Below are the surface energy, ionisation energy and minimum direct gap of 10 films that contain scandium. Each value comes from a PBE calculation carried out in VASP 6.6.1.

```
crystal          crystal structure    film  surface energy (J/m²)  ionisation energy (eV)  minimum direct gap (eV)
KScTeS(11-20)                  R3m   6.1 Å                    0.4                   4.284                    1.109
YSc2Al2N5(100)                C2/m  13.8 Å                    2.6                   5.195                    0.571
YScN2(010)                    C2/m   6.7 Å                    2.0                   3.062                    1.093
ScInCdO4(11-20)                R3m   7.0 Å                    0.9                   5.625                    1.512
Sc2TiSiO7(010)                  Cm  13.2 Å                    1.2                   6.264                    3.710
ScInO3(001)                   C2/m   6.6 Å                    0.7                   6.423                    2.690
Sc3InN4(010)                P2_1/m   6.5 Å                    2.1                   4.087                    0.936
ScCuS2(11-20)                 P3m1   3.8 Å                    0.4                   5.332                    1.684
Sc3GaN4(100)                I4/mmm   6.7 Å                    1.0                   3.848                    1.029
Sc2InN3(001)                  Immm   9.7 Å                    2.4                   3.783                    0.738
```

The ionisation energy ranges from 3.062 eV for YScN2(010) up to 6.423 eV for ScInO3(001). On the whole, the ionisation energy is higher where the minimum direct gap is larger, although the rule is not strict. Not every pair fits, however. Compared with YSc2Al2N5(100), YScN2(010) has the larger minimum direct gap, 1.093 eV against 0.571 eV, and still its ionisation energy of 3.062 eV is lower than the 5.195 eV of YSc2Al2N5(100). Among the crystals, 3 contain oxygen. Their ionisation energy averages 6.104 eV, while that of the others averages 4.227 eV.